# Calculated elastic constant C11, density and maximum zone-centre phonon frequency without LO shift of crystals that contain titanium

The table lists the elastic constant C11, density and maximum zone-centre phonon frequency without LO shift of 13 crystals that contain titanium, calculated with MACE-MPA-0 in MACE.

```
crystal      structure  C11 (GPa)  density (g/cm³)  max. phonon at Γ, no LO shift (cm⁻¹)
TiRu2W          P4/mmm        437            12.40                                270.80
TiTa2Co8Mo        P3m1        313            10.79                                323.58
TiTaCu2        Heusler        128            10.12                                202.78
TiNbCo9W          P4mm        339             9.95                                276.02
TiFe2Pd           P4mm        184             8.05                                221.35
Ti12TlSnPb2      P-6m2        131             7.40                                190.69
Ti2NiMo         P4/mmm        223             7.01                                277.14
HfTiNb2O8        I-42m        363             6.81                                674.33
Ti4NiCu5        P4/mmm        133             6.75                                237.54
Ti3SbO2          P-3m1        242             6.49                                353.84
Ti3Al2Mo3C4       P3m1        385             5.99                                662.38
Ba3Zr2TiO9      P4/mmm        281             5.92                                743.92
TiVN2            P-3m1        488             5.67                                518.84
```

The highest elastic constant C11 belongs to TiVN2 (488 GPa), the lowest elastic constant C11 to TiTaCu2 (128 GPa). A higher elastic constant C11 generally goes with a higher maximum zone-centre phonon frequency without LO shift. An exception: TiRu2W, with a higher elastic constant C11 than Ba3Zr2TiO9 (437 GPa against 281 GPa), has a maximum zone-centre phonon frequency without LO shift of 270.80 cm⁻¹, which is lower than the 743.92 cm⁻¹ of Ba3Zr2TiO9.